The table below lists the effective electron mass and band gap of 8 crystals that contain chlorine, calculated with r2SCAN in VASP.

\begin{tabular}{lrrr}
\hline
crystal & structure & electron mass (mₑ) & band gap (eV) \\
\hline
Sr4Cl5F3 & P-43m & 0.5 & 5.802 \\
SrBrCl & Cmmm & 0.4 & 5.487 \\
Cs2BrCl & P4/mmm & 0.3 & 5.352 \\
Na2InH4ClO4 & P4/nmm & 0.5 & 4.061 \\
RbKNaInCl6 & F-43m & 0.5 & 3.850 \\
K3PCl6 & Fm-3m & 0.7 & 3.244 \\
CsAg2IBrCl & Pmmn & 0.4 & 2.663 \\
CsSnIBrCl & Pmmm & 0.1 & 0.493 \\
\hline
\end{tabular}

A trend linking the effective electron mass to the band gap cannot be discerned among these values. The 3 crystals that contain caesium have a mean effective electron mass of 0.3 mₑ, compared with 0.5 mₑ for the rest.